This table holds 17 crystals of space group Fm-3m. Each row gives the maximum zone-centre phonon frequency without LO shift, minimum optical phonon frequency, density and volume per atom, calculated with MACE-MPA-0 in MACE.

| crystal | max. phonon at Γ, no LO shift (cm⁻¹) | min. optical phonon at Γ (cm⁻¹) | density (g/cm³) | volume per atom (Å³) |
|---|---|---|---|---|
| Sc2ZrCoO6 | 914.0 | -341 | 4.70 | 11.87 |
| Mg2ZrSnO6 | 871.9 | -295 | 4.36 | 13.50 |
| Lu2ZrCoO6 | 847.0 | -343 | 8.25 | 12.00 |
| LuAl2BiO6 | 835.0 | -286 | 8.47 | 10.47 |
| Ca2AlSbO6 | 821.0 | -205 | 4.63 | 11.64 |
| Ca2TaBiO6 | 820.5 | -250 | 5.99 | 15.69 |
| MgMoPb2O6 | 777.7 | -141 | 8.03 | 13.04 |
| Ba2TiMoO6 | 687.4 | -92 | 6.23 | 13.71 |
| FePb2BiO6 | 644.3 | -189 | 9.12 | 14.11 |
| La2CrNiO6 | 593.3 | -218 | 6.77 | 11.88 |
| Ba2LiBrO6 | 570.8 | 125 | 5.59 | 13.59 |
| KIn2MoF6 | 507.9 | -84 | 3.99 | 19.92 |
| Ca6AuSiN2 | 352.4 | 17 | 3.64 | 22.54 |
| AlFe3 | 330.4 | 193 | 6.69 | 12.06 |
| NaTlCl3 | 235.2 | -112 | 3.21 | 34.51 |
| Na3P | 204.1 | 100 | 1.93 | 21.54 |
| Na3Sb | 162.2 | 82 | 3.02 | 26.25 |

The maximum zone-centre phonon frequency without LO shift and the minimum optical phonon frequency tend to move in opposite directions. A higher maximum zone-centre phonon frequency without LO shift usually goes with a lower minimum optical phonon frequency. An exception is Ba2LiBrO6 against NaTlCl3: Ba2LiBrO6 has the higher maximum zone-centre phonon frequency without LO shift of the two (570.8 cm⁻¹ against 235.2 cm⁻¹), yet its minimum optical phonon frequency of 125 cm⁻¹ is higher than that of NaTlCl3 (-112 cm⁻¹). Read each negative number in this phonon table as an imaginary frequency. The structure with such a frequency is unstable in its present form.